## Crystals of 5 elements compared by mean nearest-neighbour distance and Poisson's ratio

Calculations with rigid-ion Morse in LAMMPS 22 Jul 2025 give the mean nearest-neighbour distance and Poisson's ratio shown here. The set holds 9 crystals of 5 elements. The formula fixes the mean atomic mass. It is not an output of the calculations.

```json
[
  {"crystal": "BaSrZrSnO6", "structure": "Pmmm", "mean nearest-neighbour distance (Å)": 2.23, "Poisson's ratio": 0.260, "mean atomic mass (u)": 53.1},
  {"crystal": "BaSrZrTiO6", "structure": "Pmmm", "mean nearest-neighbour distance (Å)": 2.16, "Poisson's ratio": 0.266, "mean atomic mass (u)": 46.0},
  {"crystal": "Ca6Ti2CoNiO12", "structure": "R32", "mean nearest-neighbour distance (Å)": 2.06, "Poisson's ratio": 0.284, "mean atomic mass (u)": 29.4},
  {"crystal": "TiZn3NiSiO8", "structure": "R3m", "mean nearest-neighbour distance (Å)": 1.81, "Poisson's ratio": 0.292, "mean atomic mass (u)": 32.8},
  {"crystal": "MgZnGeSnO6", "structure": "R3", "mean nearest-neighbour distance (Å)": 1.93, "Poisson's ratio": 0.302, "mean atomic mass (u)": 37.7},
  {"crystal": "Li2Al2SiGe3O12", "structure": "P1", "mean nearest-neighbour distance (Å)": 1.72, "Poisson's ratio": 0.302, "mean atomic mass (u)": 25.3},
  {"crystal": "Mg4SiGe2SnO12", "structure": "P1", "mean nearest-neighbour distance (Å)": 1.81, "Poisson's ratio": 0.311, "mean atomic mass (u)": 29.1},
  {"crystal": "Mg2Zn2GeSn3O12", "structure": "R3", "mean nearest-neighbour distance (Å)": 1.98, "Poisson's ratio": 0.312, "mean atomic mass (u)": 40.0},
  {"crystal": "ZrSiGeSnO8", "structure": "I-4m2", "mean nearest-neighbour distance (Å)": 1.73, "Poisson's ratio": 0.355, "mean atomic mass (u)": 36.6}
]
```

There is a tendency here. Crystals with a higher Poisson's ratio mostly show a smaller mean nearest-neighbour distance. Mg2Zn2GeSn3O12 goes against this. Its Poisson's ratio is higher than that of TiZn3NiSiO8, 0.312 against 0.292. Yet its mean nearest-neighbour distance is larger: 1.98 Å against 1.81 Å. Split the table in two. The 5 crystals that contain germanium average 0.316 in Poisson's ratio, the others 0.275. Of all the crystals here, ZrSiGeSnO8 has the highest Poisson's ratio. Its value is 0.355. The lowest Poisson's ratio is that of BaSrZrSnO6, 0.260.